Here we compare 11 point defects in crystals that contain tellurium by their distance to the site's neighbours and substitution energy. Every value comes from a PBEsol calculation in the unnamed code.

| crystal | crystal structure | defect | mean distance to neighbours (Å) | substitution energy (eV) |
|---|---|---|---|---|
| Sb3Te2 | R-3m | P-doped, cell of 65 atoms | 3.02 | 0.888 |
| Cd3Te2Se | C2 | Bi-doped, cell of 24 atoms | 2.86 | 1.826 |
| In6TeSe3S2 | – | Bi-doped, sheet, cell of 36 atoms | 2.83 | 2.220 |
| InTe | – | Hg-doped, sheet, cell of 36 atoms | 2.80 | 0.998 |
| Cu3SbTe4 | I-42m | Ag-doped, cell of 32 atoms | 2.70 | 0.165 |
| Ti4TeSe3S4 | – | Cl-doped, sheet, cell of 36 atoms | 2.53 | −0.875 |
| In4CuAg3Te8 | P-4 | As-doped, cell of 32 atoms | 2.52 | 0.777 |
| PtTeS | Cm | As-doped, cell of 36 atoms | 2.50 | −0.032 |
| CdCu2SiTe4 | I-42m | Se-doped, cell of 32 atoms | 2.47 | −0.345 |
| SrRuTeO6 | P312 | F-doped, cell of 27 atoms | 2.19 | −0.690 |
| GaBiTeO6 | P312 | Al-doped, cell of 54 atoms | 1.92 | −2.926 |

Between Al-doped GaBiTeO6, at 1.92 Å, and P-doped Sb3Te2, at 3.02 Å, lie the distances to the site's neighbours of all the other crystals. Where the substitution energy is higher, the distance to the site's neighbours tends to be larger too. With a substitution energy of 2.220 eV, Bi-doped In6TeSe3S2 outranks P-doped Sb3Te2 at 0.888 eV. Its distance to the site's neighbours, however, comes out smaller: 2.83 Å for Bi-doped In6TeSe3S2 against 3.02 Å for P-doped Sb3Te2. Compare As-doped PtTeS with Cl-doped Ti4TeSe3S4 and the rule fails again. The substitution energy is higher for As-doped PtTeS, −0.032 eV rather than −0.875 eV. The distance to the site's neighbours, however, is smaller for As-doped PtTeS: 2.50 Å, where Cl-doped Ti4TeSe3S4 has 2.53 Å.